Calculated work function and maximum atomic spin moment of films that contain titanium

Calculations with PBEsol in GPAW provided the work function and maximum atomic spin moment of 12 films that contain titanium, which are listed in the table below.

```
crystal          crystal structure                     film  work function (eV)  max. spin moment of an atom (μB)
TiFeRh2(110)                     –   8 Å, Ti at the surface                 4.6                               2.9
TiMnGa2(110)                  Pmmm                    4.4 Å                 4.5                               3.0
TiVSi(001)                       –    7 Å, V at the surface                 4.4                               1.1
Ti2CoO3(11-20)                   –   8 Å, Co at the surface                 4.4                               1.4
MgTi2Ag9(111)                    –   7 Å, Ti at the surface                 4.4                               1.1
TiFeCo2(110)                     –   8 Å, Ti at the surface                 4.4                               2.6
TiZnFe2Sb2(110)                  –   8 Å, Zn at the surface                 4.3                               1.1
Zr3Ti(10-10)                     –  11 Å, Ti at the surface                 4.1                               0.6
Ti5Al3Rh2(110)                   –  10 Å, Rh at the surface                 4.0                               0.7
TiOF(0001)                    R-3m                   11.5 Å                 4.0                               0.8
ZrTiCu(001)                      –  11 Å, Ti at the surface                 3.9                               0.8
LaMgTi2(111)                     –   9 Å, Ti at the surface                 3.4                               0.8
```

Among these crystals, TiMnGa2(110) has the largest maximum atomic spin moment, at 3.0 μB, and Zr3Ti(10-10) the smallest, at 0.6 μB. In general, a larger work function goes with a larger maximum atomic spin moment, although the trend is not strict.

The comparison of Zr3Ti(10-10) with ZrTiCu(001) departs from the trend: the work function is 4.1 eV for Zr3Ti(10-10) and 3.9 eV for ZrTiCu(001), but the maximum atomic spin moment is 0.6 μB and 0.8 μB, so Zr3Ti(10-10) has the smaller value. Averaged over the 3 crystals that contain iron, the maximum atomic spin moment is 2.2 μB. For the remaining crystals the mean is 1.1 μB.